**Volume per atom and density across crystals of two elements**

Calculations with rSCAN, run in VASP, supply the volume per atom and density of the 16 crystals of two elements in the table.

| crystal | volume per atom (Å³) | density (g/cm³) |
|---|---|---|
| CrB3 (R-3m) | 7.87 | 4.452 |
| Si3Ge7 (R3m) | 22.03 | 4.467 |
| BaTe (rock salt) | 44.50 | 4.943 |
| CoSi2 (fluorite) | 12.49 | 5.101 |
| ZnSe (P6_3mc) | 22.72 | 5.276 |
| ZrO2 (rutile) | 12.82 | 5.320 |
| CrB (Cmcm) | 8.21 | 6.349 |
| GaIn2 (P-62m) | 23.82 | 6.957 |
| NiGe2 (fluorite) | 15.26 | 7.398 |
| GaN (rock salt) | 9.38 | 7.409 |
| MoB (Cmcm) | 10.32 | 8.592 |
| YHg (CsCl type) | 25.50 | 9.425 |
| In2Au (CdI2 type) | 23.51 | 10.042 |
| IrO2 (rutile) | 10.71 | 11.583 |
| Rh3W (P6_3/mmc) | 14.00 | 14.601 |
| WMo (CsCl type) | 15.66 | 14.833 |

CrB3 has the lowest density of the set and WMo the highest, with 4.452 g/cm³ and 14.833 g/cm³. In this set, the density does not follow the volume per atom in any recognizable way. To obtain the density in g/cm³, one divides the mean atomic mass in u by the volume per atom in Å³ and multiplies the result by 1.6605.